For each of 9 crystals that contain aluminium, the table gives band gap, Debye temperature, mean nearest-neighbour distance and bulk modulus. The values come from calculations with PBE, carried out in the unnamed code.

<table>
<tr><th>crystal</th><th>structure</th><th>band gap (eV)</th><th>elastic Debye temperature (K)</th><th>mean nearest-neighbour distance (Å)</th><th>bulk modulus (GPa)</th></tr>
<tr><td>CaAl2Ga2O7</td><td>P-1</td><td>3.20</td><td>475</td><td>1.83</td><td>107.5</td></tr>
<tr><td>AlCo2O4</td><td>spinel</td><td>0.00</td><td>603</td><td>1.87</td><td>194.1</td></tr>
<tr><td>AlGaIn2O6</td><td>Pm</td><td>1.60</td><td>528</td><td>1.97</td><td>174.8</td></tr>
<tr><td>ScAlIn4N6</td><td>Cm</td><td>0.72</td><td>427</td><td>2.07</td><td>133.3</td></tr>
<tr><td>AlGaAsN</td><td>P222_1</td><td>0.00</td><td>415</td><td>2.12</td><td>97.8</td></tr>
<tr><td>Sr3AlN3</td><td>P6_3/m</td><td>0.51</td><td>355</td><td>2.15</td><td>55.9</td></tr>
<tr><td>Al4CoRu3</td><td>Im-3m</td><td>0.00</td><td>530</td><td>2.58</td><td>196.6</td></tr>
<tr><td>TiAl3</td><td>I4/mmm</td><td>0.00</td><td>655</td><td>2.76</td><td>106.1</td></tr>
<tr><td>Y2AlIn5</td><td>I4/mmm</td><td>0.00</td><td>227</td><td>3.24</td><td>55.8</td></tr>
</table>

The highest Debye temperature in the table belongs to TiAl3 (655 K), the lowest Debye temperature to Y2AlIn5 (227 K). Where the bulk modulus is higher, the Debye temperature is mostly higher as well.

Against the trend, AlGaIn2O6, although its bulk modulus (174.8 GPa) is higher than that of TiAl3 (106.1 GPa), has a Debye temperature of 528 K, which is lower than the 655 K of TiAl3. Mean Debye temperature: 394 K for the 3 crystals that contain indium, 506 K for the rest. For CaAl2Ga2O7 and TiAl3, the bulk modulus is 107.5 GPa and 106.1 GPa respectively, nearly the same, whereas the Debye temperature is 475 K and 655 K.